This file covers 14 films with (11-20) faces that contain nitrogen. Their surface energy, band gap and ionisation energy are results of calculations with PBEsol in Quantum ESPRESSO, not measured values.

```
crystal          crystal structure    film  surface energy (J/m²)  band gap (eV)  ionisation energy (eV)
BaHfN2(11-20)                  R3m   5.5 Å                  0.978            0.2                   2.809
GaInAsN(11-20)                P3m1   7.2 Å                 −0.074            0.3                   4.678
AlGaAsN(11-20)                 R3m   7.1 Å                  0.309            0.4                   4.981
YScAl2N4(11-20)               R-3m   4.7 Å                  2.613            0.4                   3.520
MgGeN2(11-20)                  R3m   4.8 Å                  1.422            0.7                   5.164
Li3N(11-20)                 P6/mmm  12.6 Å                  0.899            0.7                   3.661
Ca2HN(11-20)                 P-3m1  10.4 Å                  1.036            1.0                   2.548
ZnCdNCl(11-20)                 R3m   5.2 Å                  0.481            1.0                   5.037
GaBSbN(11-20)                  R3m   3.5 Å                  0.350            1.4                   4.917
In3As2N(11-20)                P3m1   4.0 Å                  0.317            1.4                   5.286
AlB3N4(11-20)                 P3m1   4.0 Å                  1.700            1.7                   5.299
AlN(11-20)                P6_3/mmc   6.6 Å                  2.120            2.1                   4.986
AlB2N3(11-20)                 P3m1   5.5 Å                  0.771            2.8                   5.321
BN(11-20)                 wurtzite   5.1 Å                  2.468            3.9                   6.617
```

Crystals with a larger band gap tend to have a higher ionisation energy as well, although the relation is not strict. Ca2HN(11-20) and GaInAsN(11-20) run against the tendency: with a band gap of 1.0 eV against 0.3 eV, Ca2HN(11-20) has the larger band gap, whereas its ionisation energy, 2.548 eV against 4.678 eV, is lower. Another exception is found for GaBSbN(11-20) and MgGeN2(11-20). Of the two, GaBSbN(11-20) has the larger band gap, at 1.4 eV against 0.7 eV, while its ionisation energy (4.917 eV) is lower than that of MgGeN2(11-20) (5.164 eV). The 4 crystals that contain boron have a mean band gap of 2.4 eV, compared with 0.8 eV for the others. Within the table, the band gap is largest for BN(11-20), at 3.9 eV, and smallest for BaHfN2(11-20), at 0.2 eV.